### Results for point defects in crystals that contain gallium: defect formation energy, maximum shift of a host atom and outward shift of the neighbours

This memo reports the defect formation energy, maximum shift of a host atom and outward shift of the neighbours of 12 point defects in crystals that contain gallium. All values were calculated with PET-OMAD-S using UPET 0.3.1.

```
crystal    crystal structure                                                      defect  defect formation energy (eV)  max. shift of a host atom (Å)  mean outward shift of neighbours (Å)
Ga2InAs3                  Cm                  Ga vacancy (site 1 of 4), cell of 23 atoms                          2.96                          0.437                                  −0.3
ZrAl2Ga               I4/mmm                         Al-on-Zr antisite, cell of 36 atoms                          2.74                          0.035                                   0.0
AlGaInSb3                 Cm  Sb vacancy (next to 1 Al, 1 Ga and 2 In), cell of 35 atoms                          2.28                          0.673                                  −0.1
AlGa2N3               Cmc2_1                         Ga-on-Al antisite, cell of 24 atoms                          1.78                          0.046                                   0.0
GaInTe2                 R-3m                                Te vacancy, cell of 27 atoms                          1.65                          0.704                                  −0.3
Ga8As7N                   R3                  Ga vacancy (site 3 of 4), cell of 31 atoms                          1.54                          0.847                                  −0.2
Al11Ga                  Amm2                  Al vacancy (site 7 of 8), cell of 35 atoms                          0.62                          0.058                                   0.0
Ga2CO                   P3m1          Ga vacancy (next to 1 C and 3 O), cell of 35 atoms                          0.57                          0.962                                   0.5
Li3GaIn                  R3m                         Li-on-In antisite, cell of 35 atoms                          0.56                          0.131                                   0.0
GaIn               CsCl type                                In vacancy, cell of 31 atoms                          0.48                          1.205                                  −0.6
Al4Ga3P7                 R3m           Ga-on-Al antisite (site 2 of 4), cell of 42 atoms                          0.34                          0.007                                   0.0
K2Mg3Ga3                 R3m         Mg vacancy (next to 4 Ga and 4 K), cell of 31 atoms                         −1.21                          0.666                                  −0.1
```

From these data, no systematic connection between maximum shift of a host atom and defect formation energy can be identified. Of the crystals in the table, the Ga vacancy in Ga2InAs3 has the highest defect formation energy, at 2.96 eV, and the Mg vacancy in K2Mg3Ga3 has the lowest, at −1.21 eV.

All defects considered are neutral. Their energies are given for atoms exchanged with the pure elements.